The mean nearest-neighbour distance and band gap of 19 crystals that contain aluminium were calculated with r2SCAN in VASP and are gathered in the table that follows. Unlike the other columns, the mean atomic mass comes from the formula alone and not from the calculations.

```json
[
  {"crystal": "Al2B4PN5 (C222)", "mean nearest-neighbour distance (Å)": 1.7092, "mean atomic mass (u)": 17, "band gap (eV)": 2.51},
  {"crystal": "Y3Al2BN6 (P3m1)", "mean nearest-neighbour distance (Å)": 1.9174, "mean atomic mass (u)": 35, "band gap (eV)": 2.04},
  {"crystal": "Al2Ga4PN5 (P3m1)", "mean nearest-neighbour distance (Å)": 1.9574, "mean atomic mass (u)": 36, "band gap (eV)": 0.00},
  {"crystal": "Sr2VAlO6 (Fm-3m)", "mean nearest-neighbour distance (Å)": 2.0485, "mean atomic mass (u)": 35, "band gap (eV)": 1.51},
  {"crystal": "Y3AlO6 (R-3)", "mean nearest-neighbour distance (Å)": 2.0872, "mean atomic mass (u)": 39, "band gap (eV)": 5.10},
  {"crystal": "Ti3Al2Mo3C4 (P3m1)", "mean nearest-neighbour distance (Å)": 2.2250, "mean atomic mass (u)": 44, "band gap (eV)": 0.00},
  {"crystal": "YAlInN3 (P3m1)", "mean nearest-neighbour distance (Å)": 2.2411, "mean atomic mass (u)": 45, "band gap (eV)": 2.00},
  {"crystal": "Al3Sb2N (P3m1)", "mean nearest-neighbour distance (Å)": 2.2924, "mean atomic mass (u)": 56, "band gap (eV)": 0.00},
  {"crystal": "AlCuSe2 (Pmn2_1)", "mean nearest-neighbour distance (Å)": 2.3545, "mean atomic mass (u)": 62, "band gap (eV)": 0.25},
  {"crystal": "Ta3AlCo6Ir2 (Cm)", "mean nearest-neighbour distance (Å)": 2.4124, "mean atomic mass (u)": 109, "band gap (eV)": 0.00},
  {"crystal": "AlAgSe2 (R3m)", "mean nearest-neighbour distance (Å)": 2.4140, "mean atomic mass (u)": 73, "band gap (eV)": 0.00},
  {"crystal": "Al2Ga3As5 (Imm2)", "mean nearest-neighbour distance (Å)": 2.4534, "mean atomic mass (u)": 64, "band gap (eV)": 1.53},
  {"crystal": "AlGaIn2BSb5 (C2)", "mean nearest-neighbour distance (Å)": 2.5362, "mean atomic mass (u)": 95, "band gap (eV)": 0.22},
  {"crystal": "La2ScAlS6 (P4/mmm)", "mean nearest-neighbour distance (Å)": 2.5398, "mean atomic mass (u)": 54, "band gap (eV)": 1.37},
  {"crystal": "AlCoCu2 (P-3m1)", "mean nearest-neighbour distance (Å)": 2.5632, "mean atomic mass (u)": 53, "band gap (eV)": 0.00},
  {"crystal": "AlCu6Sn (P-6m2)", "mean nearest-neighbour distance (Å)": 2.5807, "mean atomic mass (u)": 66, "band gap (eV)": 0.00},
  {"crystal": "AlGa3In2Sb6 (P3m1)", "mean nearest-neighbour distance (Å)": 2.6953, "mean atomic mass (u)": 100, "band gap (eV)": 0.00},
  {"crystal": "ZrAl2Ru (F-43m)", "mean nearest-neighbour distance (Å)": 2.7421, "mean atomic mass (u)": 62, "band gap (eV)": 0.45},
  {"crystal": "HfAl3 (Cu3Au type)", "mean nearest-neighbour distance (Å)": 2.8702, "mean atomic mass (u)": 65, "band gap (eV)": 0.00}
]
```

Of the crystals in the table, HfAl3 has the largest mean nearest-neighbour distance, at 2.8702 Å, and Al2B4PN5 has the smallest, at 1.7092 Å. As a rule, though with exceptions, a crystal whose mean atomic mass is higher also has a larger mean nearest-neighbour distance. Not every pair follows it, however. For Ta3AlCo6Ir2 the mean atomic mass is 109 u and for ZrAl2Ru it is 62 u, so Ta3AlCo6Ir2 has the higher mean atomic mass, but its mean nearest-neighbour distance of 2.4124 Å is smaller than the 2.7421 Å found for ZrAl2Ru. The same pattern is broken again by AlAgSe2 and AlCoCu2. Here AlAgSe2 shows the higher mean atomic mass (73 u, while AlCoCu2 has 53 u), and still the mean nearest-neighbour distance of AlAgSe2, 2.4140 Å, is smaller than the 2.5632 Å of AlCoCu2.